### Calculated electron affinity and minimum direct gap of sheets that contain selenium

The electron affinity and minimum direct gap listed here for 9 sheets that contain selenium are calculated values (revTPSS, VASP). Before the property calculations, each structure was relaxed with PBE+D3(BJ).

| crystal | form | electron affinity (eV) | minimum direct gap (eV) |
|---|---|---|---|
| HfSe2 | parallel, Se over Hf | 5.2 | 1.5 |
| Zr2Se3S | single layer | 5.3 | 0.5 |
| GeSn2Se6 | 3 layers | 5.5 | 0.3 |
| SnSeS | 2 layers | 5.5 | 1.3 |
| MoSe2 | 4 layers | 4.2 | 1.5 |
| InSe | 3 layers | 4.6 | 1.0 |
| Ga3In3Te2Se4 | single layer | 4.0 | 1.6 |
| WSe2 | 2 layers | 3.7 | 1.6 |
| WMoSe4 | 2 layers | 3.9 | 1.3 |

Sorting by electron affinity roughly reverses the order by minimum direct gap, with smaller minimum direct gaps mostly among crystals of larger electron affinity. Not every pair fits. Although the electron affinity of HfSe2 is larger than that of WMoSe4 (5.2 eV, 3.9 eV), its minimum direct gap, 1.5 eV, is larger than the 1.3 eV of WMoSe4.